### Point defects in crystals that contain oxygen: change in volume per atom and distance to the site's neighbours

The table below lists the change in volume per atom and distance to the site's neighbours of 6 point defects in crystals that contain oxygen, calculated with SCAN+rVV10 in VASP 6.6.1.

| crystal | crystal structure | defect | change in volume (%) | mean distance to neighbours (Å) |
|---|---|---|---|---|
| AlAgO2 | P6_3/mmc | 25% S | 15.8 | 2.30 |
| SnO2 | P4_2/mnm | Si-doped, cell of 24 atoms | 5.9 | 2.21 |
| SrBi2O4 | C2/m | Cd-doped, cell of 28 atoms | -1.7 | 2.21 |
| MgMoO4 | P2/c | Ag-doped, cell of 24 atoms | 3.3 | 2.20 |
| WO3 | P6/mmm | 16.7% Ag | 0.8 | 1.98 |
| Pb3O4 | Pbam | P-doped, cell of 28 atoms | -4.4 | 1.75 |

In most cases, a larger distance to the site's neighbours is accompanied by a larger change in volume per atom. The tendency does not hold for Cd-doped SrBi2O4 and Ag-doped MgMoO4. The distance to the site's neighbours is 2.21 Å for Cd-doped SrBi2O4 and 2.20 Å for Ag-doped MgMoO4, but the change in volume per atom of Cd-doped SrBi2O4, -1.7 %, is smaller than the 3.3 % of Ag-doped MgMoO4. The largest change in volume per atom in the table belongs to AlAgO2 with 25% S, at 15.8 %, while the smallest is that of P-doped Pb3O4, at -4.4 %.